# Band gaps of crystals that contain oxygen

For 10 crystals that contain oxygen, the table reports band gaps as obtained from calculations with PBEsol. These calculations were carried out in CP2K. Before these calculations, all structures had been relaxed with r2SCAN. The column of mean atomic masses is derived from the formulas, not from the calculations.

```
crystal    structure  band gap (eV)  mean atomic mass (u)
CrPO4           Cmcm           0.75                    24
BaCaTi2O6     P4/mmm           1.79                    37
K2TiWO6       P4/mmm           0.00                    41
Sr2MgTeO6     P4/mmm           0.00                    42
Sr6TiO8        Fm-3m           3.21                    47
TiTaO4        I4_1md           0.00                    49
TaNb3O8         Pmmm           0.00                    49
LaInO3          Pnma           2.71                    60
BaCaHf2O6       Amm2           3.78                    63
ZrNbPb2O6     P4/mmm           0.00                    69
```

No systematic trend links the mean atomic mass to the band gap in this set.

Whether every crystal listed here can be synthesised is not settled by such calculations. Some are known only from theory.